Calculated ionisation energy, electron affinity and band gap of films that contain selenium

For 14 films that contain selenium we calculated the ionisation energy, electron affinity and band gap with HSE06+D3(BJ) in VASP 6.6.1. The values are set out in the following table. The geometries used here are those obtained from an earlier relaxation with PBEsol.

```
crystal,crystal structure,film,ionisation energy (eV),electron affinity (eV),band gap (eV)
BaSe(001),rock salt,16.4 Å,4.80,2.14,2.661
MgZn3SeS3(010),Cm,9.7 Å,6.78,3.04,3.731
ZnSe(11-20),wurtzite,11.9 Å,6.38,3.33,3.052
ZnCd4Se2S3(100),Imm2,6.2 Å,6.43,3.68,2.749
GaInSeS(100),Pmn2_1,5.8 Å,5.89,4.62,1.274
CdHgTeSe(11-20),R3m,8.9 Å,5.75,4.18,1.565
LiAsSe2(110),C2/m,16.3 Å,5.32,4.85,0.472
GaCuSe2(110),I-42d,7.9 Å,5.83,3.65,2.185
Zn5Se2S3(110),–,"10 Å, Se at the surface",6.32,3.06,3.251
Cd2HgSeS2(11-20),P3m1,8.4 Å,6.32,4.18,2.145
Sn3Se2O4(001),–,"8 Å, Se at the surface",6.48,5.10,1.382
Ag8SeO3(111),–,"11 Å, Se at the surface",5.86,4.10,1.754
Mg4TeSe3(010),Cm,4.3 Å,6.79,2.94,3.855
Bi2SeO2(101),I4/mmm,3.7 Å,5.58,3.18,2.400
```

There is a general tendency for the band gap to be smaller where the electron affinity is larger. This does not hold for every pair. Zn5Se2S3(110) has the larger electron affinity (3.06 eV against 2.14 eV for BaSe(001)), yet its band gap is larger: 3.251 eV against 2.661 eV. ZnCd4Se2S3(100) and Bi2SeO2(101) should be flagged as well. In spite of the larger electron affinity of ZnCd4Se2S3(100) (3.68 eV, compared with 3.18 eV for Bi2SeO2(101)), the band gap of ZnCd4Se2S3(100) is larger, at 2.749 eV against 2.400 eV. For band gap, the extremes are Mg4TeSe3(010) at 3.855 eV and LiAsSe2(110) at 0.472 eV, the former being the largest and the latter the smallest in the table.